We calculated the densities of states near the Fermi level of 8 crystals of two elements with r2SCAN+D4, using VASP 6.6.1, and collected the results in this table. These calculations start from structures that were relaxed with PBE beforehand. The mean atomic mass column comes straight from the chemical formula, not from the calculations.

\begin{tabular}{lrr}
\hline
crystal & DOS within 0.2 eV of the Fermi level (states/eV per atom) & mean atomic mass (u) \\
\hline
ZnCu4 (I4/m) & 0.278 & 63.9 \\
K5Ag3 (P3m1) & 0.483 & 64.9 \\
NaSb (NiAs type) & 0.480 & 72.4 \\
LiAg2 (cubic Laves) & 0.311 & 74.2 \\
Rb5Ag3 (P3m1) & 0.490 & 93.9 \\
BaCu (P6\_3/mmc) & 0.644 & 100.4 \\
Ba3N (P6\_3/mcm) & 0.697 & 106.5 \\
Cs5Ag3 (P3m1) & 0.655 & 123.5 \\
\hline
\end{tabular}

Ba3N comes out on top for density of states near the Fermi level with 0.697 states/eV per atom, while ZnCu4 sits at the bottom with 0.278 states/eV per atom. The mean atomic mass and the density of states near the Fermi level mostly move together, so a higher mean atomic mass usually means a higher density of states near the Fermi level. Not every pair fits. The mean atomic mass of LiAg2 is higher than that of K5Ag3 (74.2 u against 64.9 u), and still the density of states near the Fermi level of LiAg2 is lower (0.311 states/eV per atom against 0.483 states/eV per atom). Here the density of states near the Fermi level rises steadily as one element moves down its group: K5Ag3 0.483 states/eV per atom, Rb5Ag3 0.490 states/eV per atom, Cs5Ag3 0.655 states/eV per atom. With a mean atomic mass of 63.9 u for ZnCu4 and 64.9 u for K5Ag3, the two are almost level, yet their values of density of states near the Fermi level differ clearly, at 0.278 states/eV per atom and 0.483 states/eV per atom.